Calculated mean nearest-neighbour distance and electron affinity are tabulated for 18 sheets that contain oxygen. Calculations were done with PBE+D3(BJ) in VASP 6.6.1.

| crystal | form | mean nearest-neighbour distance (Å) | electron affinity (eV) |
|---|---|---|---|
| LaBiS2O | single layer | 2.51 | 4.250 |
| NiO2 | single layer | 1.88 | 6.898 |
| Tl2O | 2 layers | 2.56 | 3.720 |
| CuAuO4F2 | single layer | 1.63 | 5.986 |
| Ge2CO2 | 3 layers | 1.85 | 5.998 |
| V2MoSiO10 | single layer | 1.67 | 6.362 |
| InClO | 2 layers | 2.29 | 5.144 |
| PtO2 | 5 layers | 2.05 | 5.558 |
| MnC2O6 | single layer | 1.36 | 6.732 |
| NiPtO4 | 2 layers | 1.93 | 6.787 |
| CdBiClO2 | 2 layers | 2.24 | 4.033 |
| SnPbO2 | 2 layers | 2.28 | 3.577 |
| ZrMo2O8 | 2 layers | 1.79 | 5.640 |
| AlClO | 3 layers | 2.01 | 2.033 |
| Sb2S2O | single layer | 2.42 | 4.124 |
| HfO2 | 2 layers | 2.10 | 3.111 |
| Ti2CO2 | 2 layers | 1.88 | 5.715 |
| CdMoTeO6 | single layer | 1.88 | 4.798 |

Tl2O has the largest mean nearest-neighbour distance in the table, at 2.56 Å. MnC2O6 has the smallest, at 1.36 Å. A larger mean nearest-neighbour distance mostly goes with a smaller electron affinity here. Compare LaBiS2O (mean nearest-neighbour distance 2.51 Å, electron affinity 4.250 eV) with AlClO (mean nearest-neighbour distance 2.01 Å, electron affinity 2.033 eV). LaBiS2O has the larger mean nearest-neighbour distance, yet the larger electron affinity. The tendency is also broken by NiO2 and CuAuO4F2. The mean nearest-neighbour distance of NiO2 is larger than that of CuAuO4F2 (1.88 Å compared with 1.63 Å), yet NiO2 shows a larger electron affinity (6.898 eV compared with 5.986 eV). The mean nearest-neighbour distance of PtO2 (2.05 Å) is close to that of AlClO (2.01 Å). Their electron affinity, however, is 5.558 eV and 2.033 eV respectively.